Calculations with PBE+D3(BJ), performed in GPAW 26.7.0, yield the density of states near the Fermi level and defect formation energy of the 9 point defects in crystals that contain zirconium listed below.

```
crystal	crystal structure	defect	DOS within 0.4 eV of the Fermi level (states/eV per atom)	defect formation energy (eV)
ZrMoS4	Pmma	Zr vacancy, cell of 23 atoms	0.59	6.69
ZrCl3	P6_3/mcm	Zr interstitial, cell of 25 atoms	0.50	1.60
Zr2SeS3	P3m1	Se-on-S antisite (site 3 of 3), cell of 24 atoms	0.23	0.45
ZrTiSe4	P2/m	Zr-on-Ti antisite, cell of 24 atoms	0.24	-0.70
ZrHfTe2S2	Pm	Zr-on-Hf antisite (site 2 of 2), cell of 24 atoms	0.22	-0.12
ZrSnTe4	P2/m	Te-on-Sn antisite, cell of 24 atoms	0.48	0.54
ZrTiAs2Br2	P2/m	As interstitial, cell of 25 atoms	0.48	0.55
ZrMo3S8	Pmm2	Mo vacancy (site 1 of 3), cell of 23 atoms	0.48	6.21
ZrMoTeS3	P3m1	Mo-on-Zr antisite (site 2 of 2), cell of 36 atoms	0.30	2.10
```

With respect to the density of states near the Fermi level, the extremes are the Zr vacancy in ZrMoS4 at 0.59 states/eV per atom and the Zr-on-Hf antisite in ZrHfTe2S2 at 0.22 states/eV per atom. The density of states near the Fermi level and the defect formation energy tend to rise together across the table. A counterexample is provided by the Zr interstitial in ZrCl3 and the Mo vacancy in ZrMo3S8. The density of states near the Fermi level is 0.50 states/eV per atom for the Zr interstitial in ZrCl3 and 0.48 states/eV per atom for the Mo vacancy in ZrMo3S8, so that of the Zr interstitial in ZrCl3 is higher. The defect formation energy is 1.60 eV for the Zr interstitial in ZrCl3 and 6.21 eV for the Mo vacancy in ZrMo3S8, so that of the Zr interstitial in ZrCl3 is lower. The tendency is also violated by the Te-on-Sn antisite in ZrSnTe4 relative to the Mo-on-Zr antisite in ZrMoTeS3. With 0.48 states/eV per atom, the density of states near the Fermi level of the Te-on-Sn antisite in ZrSnTe4 is higher than the 0.30 states/eV per atom of the Mo-on-Zr antisite in ZrMoTeS3, whereas the defect formation energy of the Te-on-Sn antisite in ZrSnTe4 is lower, at 0.54 eV against 2.10 eV. The defect energies are for neutral defects, with atoms exchanged with the pure elements.